# Crystals of space group P-3m1, calculated Young's modulus, maximum zone-centre phonon frequency without LO shift, lattice parameter a and elastic constant C12

For 6 crystals of space group P-3m1, the Young's modulus, maximum zone-centre phonon frequency without LO shift, lattice parameter a and elastic constant C12 were calculated with revPBE in SIESTA. The values are given below.

| crystal | Young's modulus (GPa) | max. phonon at Γ, no LO shift (cm⁻¹) | a (Å) | C12 (GPa) |
|---|---|---|---|---|
| AlMoN2 | 477.59 | 693.48 | 2.8619 | 124 |
| TiMoN2 | 504.58 | 581.45 | 2.8799 | 170 |
| RuMoN2 | 283.01 | 513.27 | 2.9117 | 264 |
| ScAlAg2O4 | 110.90 | 677.37 | 3.0987 | 69 |
| YSc2N3 | 315.91 | 595.50 | 3.3078 | 88 |
| YIn2N3 | 205.92 | 536.40 | 3.4364 | 87 |

The elastic constant C12 ranges from 69 GPa for ScAlAg2O4 to 264 GPa for RuMoN2. As a rule, the Young's modulus rises with the elastic constant C12 in this table. Against the tendency, the Young's modulus of RuMoN2 is lower than that of AlMoN2 (283.01 GPa against 477.59 GPa), although RuMoN2 has the higher elastic constant C12 (264 GPa against 124 GPa). Split by whether they contain molybdenum, the crystals give mean elastic constants C12 of 186 GPa (3 crystals) and 81 GPa (the rest).